Point defects in crystals that contain aluminium: maximum atomic spin moment and maximum gap near the Fermi level

The table below lists the maximum atomic spin moment and maximum gap near the Fermi level of 15 point defects in crystals that contain aluminium. All values were calculated with HSE06 in VASP. The structures were not relaxed in these calculations. They had already been relaxed with r2SCAN.

```
crystal,crystal structure,defect,max. spin moment of an atom (μB),max. gap near the Fermi level (eV)
Al2In4SbAs5,Cm,"As vacancy (site 4 of 5), cell of 35 atoms",0.048,0.663
Al5GaP6,Cm,"Al vacancy (site 3 of 5), cell of 35 atoms",0.300,1.022
Al5SbAs2P2,Imm2,"Ge-doped, cell of 30 atoms",0.138,1.187
GaAl3N4,P3m1,"Al vacancy (site 3 of 3), cell of 31 atoms",0.566,1.413
AlS,–,"Cd-doped, sheet, cell of 36 atoms",0.116,1.517
Al2GaInN4,P-42m,"Hg-doped, cell of 32 atoms",0.142,1.552
GaAlN2,P3m1,"Pb-doped, cell of 36 atoms",0.203,1.836
ScAl2GaN4,Pm,"Al vacancy (site 2 of 2), cell of 31 atoms",0.559,2.200
Al2O3,R-3c,"Pt-doped, cell of 40 atoms",0.599,2.535
MnAl2O4,spinel,"Mn vacancy, cell of 27 atoms",4.249,2.555
YAlO3,Pnma,"Pb-doped, cell of 40 atoms",0.331,2.851
Al2Ga3N5,I-4m2,25% Zn,0.152,3.082
AlAgSiO4,I-4,"B-doped, cell of 35 atoms",0.126,3.292
AlGa2InO6,R3,"Cd-doped, cell of 40 atoms",0.144,3.309
LaAlO3,R-3c,"Zn-doped, cell of 70 atoms",0.125,4.934
```

If the maximum atomic spin moment and the maximum gap near the Fermi level of the crystals are compared, no clear pattern is found. For the Mn vacancy in MnAl2O4, the maximum atomic spin moment is largest in the table, at 4.249 μB. For the As vacancy in Al2In4SbAs5, it is smallest, at 0.048 μB.